Here we look at 12 crystals of four elements. For each one, the table gives the density of states near the Fermi level and net spin moment per atom, calculated with r2SCAN using the unnamed plane-wave code. Keep in mind that the structures were first relaxed with PBEsol, and only then were the values calculated with another method.

```
crystal      structure  DOS within 0.2 eV of the Fermi level (states/eV per atom)  net moment per atom (μB)
Mn2CoRuGe2       P-6m2                                                      0.559                      1.28
Ce2AlFeO6        Fm-3m                                                      0.745                      0.25
Ti2Co2SiGe       P-6m2                                                      0.674                      0.86
MnCu2SnS4        I-42m                                                      0.057                      0.62
GaFe2BiO6           R3                                                      0.323                      0.98
VIn2CS           P-6m2                                                      0.448                      0.18
MnNiB2P2            Pm                                                      0.226                      0.40
Y2MnFeO6         P-6m2                                                      0.077                      0.89
HfTi2Cr2N5         R3m                                                      0.236                      0.50
Sr2TiCrO6       P4/mmm                                                      0.316                      0.20
Mn3Cu2PtSb3       P3m1                                                      0.271                      1.51
Mn2GaCo4Sn        R-3m                                                      0.510                      1.20
```

The density of states near the Fermi level does not follow the net spin moment per atom in any clear way for these crystals.

One caution: these calculations can't show whether every crystal here can be made. Some are only known on paper.